The table below lists the electron affinity and band gap of 12 films with (10-10) faces, as calculated with LAK in VASP. All calculations start from geometries that had been relaxed with PBEsol.

\begin{tabular}{lrrrr}
\hline
crystal & crystal structure & film & electron affinity (eV) & band gap (eV) \\
\hline
MgTe(10-10) & P6\_3mc & 7.9 Å & 3.277 & 2.6 \\
Li2ZrF6(10-10) & P-31m & 12.9 Å & 1.865 & 7.5 \\
Sn3Te2Se(10-10) & P-3m1 & 15.1 Å & 3.872 & 0.2 \\
Ge(10-10) & P6\_3/mmc & 13.8 Å, H-capped & 3.353 & 1.0 \\
InAs(10-10) & wurtzite & 14.9 Å & 4.139 & 1.0 \\
AlP(10-10) & wurtzite & 6.7 Å & 3.737 & 2.4 \\
AlN(10-10) & wurtzite & 10.8 Å & 2.752 & 3.1 \\
Sc2GaN3(10-10) & P-3m1 & 10.8 Å & 3.117 & 1.4 \\
ZnSe(10-10) & wurtzite & 13.8 Å & 3.457 & 2.5 \\
AlSb(10-10) & wurtzite & 15.0 Å & 3.633 & 1.3 \\
Sn3Se2S(10-10) & P-3m1 & 10.8 Å & 3.945 & 0.5 \\
MgO(10-10) & wurtzite & 14.3 Å & 2.345 & 3.4 \\
\hline
\end{tabular}

A larger band gap is usually accompanied by a smaller electron affinity in this table. Not every crystal fits. AlP(10-10) has a larger band gap than Ge(10-10) (2.4 eV against 1.0 eV), but a larger electron affinity (3.737 eV against 3.353 eV). At the upper end of the range of band gaps stands Li2ZrF6(10-10) with 7.5 eV, and at the lower end Sn3Te2Se(10-10) with 0.2 eV.